# Crystals of space group P6_3mc that contain phosphorus: lattice parameter a, density and bulk modulus

This table collects 6 crystals of space group P6_3mc that contain phosphorus together with their lattice parameter a, density and bulk modulus. The values come from calculations with PBEsol, run in the unnamed plane-wave code.

```
crystal   a (Å)  density (g/cm³)  bulk modulus (GPa)
NaZnP      4.00             3.01               41.78
NaCdP      4.32             3.67               32.51
AlGaInP3   3.94             3.84               77.86
CaCdGeP2   3.96             4.21               53.70
Ga2InP3    3.93             4.41               76.42
NaHgP      4.33             5.58               33.21
```

The largest lattice parameter a belongs to NaHgP (4.33 Å), and the smallest to Ga2InP3 (3.93 Å). Crystals with a larger lattice parameter a mostly have a lower bulk modulus. AlGaInP3 and Ga2InP3 go against this. With 3.94 Å, AlGaInP3 has the larger lattice parameter a (for Ga2InP3 it is 3.93 Å), but the bulk modulus of AlGaInP3, 77.86 GPa, is higher than that of Ga2InP3, 76.42 GPa. Look at the series NaZnP 4.00 Å, NaCdP 4.32 Å, NaHgP 4.33 Å. Only one element is swapped, each time for the next one down its group, and the lattice parameter a goes up every time.